## Computed minimum direct gaps for crystals that contain arsenic

These are calculated values, not measured ones: minimum direct gaps for 8 crystals that contain arsenic, computed with HSE06 using the unnamed plane-wave code. All geometries come from an earlier relaxation with LDA. The mean atomic mass follows from the formula alone and was not computed.

| crystal | minimum direct gap (eV) | mean atomic mass (u) |
|---|---|---|
| In4SbAs3 (P-43m) | 0.401 | 100.7 |
| In2AsP (P3m1) | 0.990 | 83.9 |
| AlGa4In3As8 (R3m) | 1.015 | 78.1 |
| Ga2In3As2P3 (Imm2) | 1.401 | 72.7 |
| Zn2AsBr (R3m) | 0.291 | 71.4 |
| GaAlAs2 (P-4m2) | 2.094 | 61.6 |
| Ga2AsP (P3m1) | 2.009 | 61.3 |
| Al2InBAs4 (R3m) | 0.208 | 59.9 |

The mean atomic mass does not follow the minimum direct gap in any clear way across these crystals. The mean minimum direct gap is 1.630 eV among the 4 crystals that contain gallium and 0.472 eV among the others.